**Change in volume per atom and substitution energy of niobium-doped crystals that contain oxygen**

PET-OMAD-S calculations in UPET 0.3.1 gave the change in volume per atom and substitution energy listed here for 9 niobium-doped crystals that contain oxygen.

\begin{tabular}{lrrrr}
\hline
crystal & crystal structure & defect & change in volume (\%) & substitution energy (eV) \\
\hline
WMoO6 & P4/nmm & Nb-doped, cell of 32 atoms & 0.968 & -1.1 \\
Li2HfMoO6 & R3 & Nb-doped, cell of 40 atoms & 1.155 & -1.2 \\
Li2PtOsO6 & R-3 & Nb-doped, cell of 40 atoms & 1.060 & -5.5 \\
WTeO6 & R-3 & Nb-doped, +1\% biaxial strain in the (0001) plane, cell of 32 atoms & 0.740 & -0.3 \\
Ta2O2F3 & C2/c & Nb-doped, cell of 28 atoms & 0.031 & -0.2 \\
WO3 & P4/nmm & Nb-doped, −1\% biaxial strain in the (001) plane, cell of 32 atoms & 0.570 & -0.1 \\
Ba2TaSnO6 & P4/mmm & Nb-doped, cell of 40 atoms & -0.416 & 0.3 \\
Ta2O5 & Cmmm & Nb-doped, cell of 28 atoms & 0.007 & 0.7 \\
ReMoO6 & P4mm & Nb-doped, cell of 32 atoms & 1.512 & -1.5 \\
\hline
\end{tabular}

Change in volume per atom and substitution energy mostly run opposite: a larger change in volume per atom usually comes with a lower substitution energy. One exception is Nb-doped Li2HfMoO6 compared with Nb-doped Li2PtOsO6: a larger change in volume per atom (1.155 % against 1.060 %), but a higher substitution energy (-1.2 eV against -5.5 eV). The energies given are for neutral defects whose atoms are exchanged with the pure elements.